The entries of the following table give the mean nearest-neighbour distance, minimum optical phonon frequency and longitudinal speed of sound of 11 crystals of two elements, as computed with SevenNet-0 in SevenNet.

```
crystal	mean nearest-neighbour distance (Å)	min. optical phonon at Γ (cm⁻¹)	longitudinal speed of sound (km/s)
KSn2 (cubic Laves)	3.45	-55	3.1
Zr3Au4 (R-3)	2.81	12	3.6
Na2Zn (I4/mcm)	2.99	73	3.6
Mg2Sb (antifluorite)	2.98	145	3.8
Li3Cu (Cu3Au type)	2.78	189	4.1
Pd2Si (antifluorite)	2.49	168	5.1
Co3Ru (Cmc2_1)	2.48	94	5.2
ZrFe2 (cubic Laves)	2.64	136	5.3
FeCo3 (C2/m)	2.48	111	5.4
Zn3O4 (Fd-3m)	2.00	91	5.8
Ge3C5 (P-43m)	1.76	203	8.7
```

The longitudinal speed of sound and the mean nearest-neighbour distance broadly move in opposite directions. Where the longitudinal speed of sound is higher, the mean nearest-neighbour distance is usually smaller. The trend does not hold for every pair. For Mg2Sb the longitudinal speed of sound is 3.8 km/s, higher than the 3.6 km/s of Zr3Au4, but the mean nearest-neighbour distance of Mg2Sb is 2.98 Å, which is larger than the 2.81 Å found for Zr3Au4. Among all entries, the highest longitudinal speed of sound is found for Ge3C5 and the lowest longitudinal speed of sound for KSn2, with values of 8.7 km/s and 3.1 km/s respectively. Where the table gives a phonon frequency below zero, this is an imaginary frequency rather than a real one. It tells us that the structure, as given, is not stable.